# Results for crystals that contain sodium: minimum direct gaps

Calculations with WC in SIESTA gave the minimum direct gaps shown below for 11 crystals that contain sodium. The crystal structures were relaxed beforehand with a different method, PBE. Unlike the other columns, the mean atomic mass is fixed by the formula alone.

| crystal | minimum direct gap (eV) | mean atomic mass (u) |
|---|---|---|
| Na2Nb2Se3O3 (R3) | 0.742 | 51.7 |
| Na4SnS4 (P-42_1c) | 2.015 | 37.7 |
| Na2TaNbO6 (R-3) | 2.105 | 41.6 |
| BaNaHfBiO6 (F-43m) | 0.967 | 64.4 |
| NaLiAl2O4 (Pc) | 4.273 | 18.5 |
| Na2CO3 (P6_3/mmc) | 3.241 | 17.7 |
| Na3LiI4 (R-3m) | 3.739 | 72.9 |
| NaScSe2 (I4_1/amd) | 1.127 | 56.5 |
| NaCuO2 (C2/m) | 0.724 | 29.6 |
| BaNaZrBiO6 (F-43m) | 0.938 | 55.7 |
| Na2PtO3 (Fddd) | 1.492 | 48.2 |

The minimum direct gap is largest for NaLiAl2O4, at 4.273 eV, and smallest for NaCuO2, at 0.724 eV. For these crystals, the mean atomic mass is not a useful indicator of the minimum direct gap.